# Mean nearest-neighbour distance, minimum optical phonon frequency and band gap of crystals that contain magnesium

For 10 crystals that contain magnesium, PBE calculations in the unnamed code yield the mean nearest-neighbour distance, minimum optical phonon frequency and band gap shown in the table.

| crystal | structure | mean nearest-neighbour distance (Å) | min. optical phonon at Γ (cm⁻¹) | band gap (eV) |
|---|---|---|---|---|
| Mg3As2 | Pn-3m | 2.69 | -45 | 0.531 |
| BaMgGa4 | Pmmm | 2.76 | 38 | 0.000 |
| Mg2TiO4 | spinel | 1.92 | 193 | 4.450 |
| MgIn | WC type | 3.13 | 102 | 0.000 |
| Mg3CdSeS3 | Amm2 | 2.50 | 50 | 1.927 |
| MgCdTe2 | R3m | 2.83 | 34 | 1.238 |
| MgS2 | P6_3/mmc | 2.28 | 46 | 0.893 |
| MgZn2 | cubic Laves | 2.76 | 70 | 0.000 |
| Mg2ZnAg | Heusler | 2.87 | 87 | 0.000 |
| MgWO4 | I4_1/amd | 1.83 | 45 | 4.506 |

Crystals with a larger mean nearest-neighbour distance mostly have a smaller band gap. Compare MgCdTe2 and Mg3As2. The mean nearest-neighbour distance of MgCdTe2 is larger, 2.83 Å against 2.69 Å, yet its band gap of 1.238 eV is larger than the 0.531 eV of Mg3As2.

Negative numbers in the frequency column mark imaginary phonon modes, and an imaginary mode indicates that this form of the structure is not stable.